A table of minimum direct gaps for crystals that contain nitrogen

The following table gives 13 crystals that contain nitrogen together with their minimum direct gaps, as obtained from WC calculations run in ABINIT. Keep in mind that a different method, PBEsol, was used to relax the crystal structures before these calculations were done. The mean atomic mass was not obtained from the calculations but simply worked out from each formula.

\begin{tabular}{lrr}
\hline
crystal & mean atomic mass (u) & minimum direct gap (eV) \\
\hline
LiCNO (R3m) & 12.24 & 4.88 \\
NaCNO (R3m) & 16.25 & 4.70 \\
Mg3H3N (Pm-3m) & 12.85 & 3.55 \\
ScAl2GaN4 (P-42m) & 28.08 & 3.35 \\
GaAlN2 (P3m1) & 31.18 & 2.80 \\
ScAlN2 (R-3m) & 24.99 & 2.52 \\
HfSi5N8 (R-3m) & 30.78 & 1.83 \\
ScAlInN3 (Cm) & 38.13 & 1.77 \\
YScAlN3 (P3m1) & 33.81 & 1.42 \\
B2PN (P3m1) & 16.65 & 0.93 \\
Sc4AlN5 (Immm) & 27.68 & 0.74 \\
YSc2InN4 (P2/m) & 43.71 & 0.72 \\
YSc2AlN4 (P2/m) & 32.73 & 0.20 \\
\hline
\end{tabular}

The mean atomic mass runs against the minimum direct gap here. In most pairs of crystals, the one with the larger minimum direct gap has the lower mean atomic mass. One exception is worth pointing out: GaAlN2 has a larger minimum direct gap than B2PN (2.80 eV against 0.93 eV), but its mean atomic mass is higher, 31.18 u compared with 16.65 u. ScAlInN3 and Sc4AlN5 likewise do not follow this pattern. With 1.77 eV, ScAlInN3 has a larger minimum direct gap than Sc4AlN5, which has 0.74 eV, but the mean atomic mass of ScAlInN3 (38.13 u) is higher than that of Sc4AlN5 (27.68 u).